The following 7 sheets that contain manganese are shown with maximum atomic spin moment, electron affinity, band gap and ionisation energy. The calculations used LDA and were run in GPAW. All calculations start from structures relaxed with rev-vdW-DF2.

| crystal | form | max. spin moment of an atom (μB) | electron affinity (eV) | band gap (eV) | ionisation energy (eV) |
|---|---|---|---|---|---|
| MnCl2 | 3 layers | 4.3 | 5.128 | 1.186 | 6.3 |
| MnGeCl6 | 2 layers | 4.3 | 5.593 | 0.523 | 6.1 |
| MnZnBr4 | single layer | 4.3 | 4.901 | 1.132 | 6.0 |
| MnI2 | 3 layers | 4.2 | 4.755 | 0.711 | 5.5 |
| TiMnI6 | 2 layers | 4.1 | 5.407 | 0.258 | 5.7 |
| MnSnP2S6 | single layer | 4.1 | 4.715 | 0.945 | 5.7 |
| MnPtS4 | single layer | 2.8 | 5.925 | 0.356 | 6.3 |

A larger electron affinity goes with a higher ionisation energy in most cases here. One exception is MnGeCl6 against MnCl2. MnGeCl6 has the larger electron affinity (5.593 eV against 5.128 eV), but its ionisation energy is lower: 6.1 eV against 6.3 eV.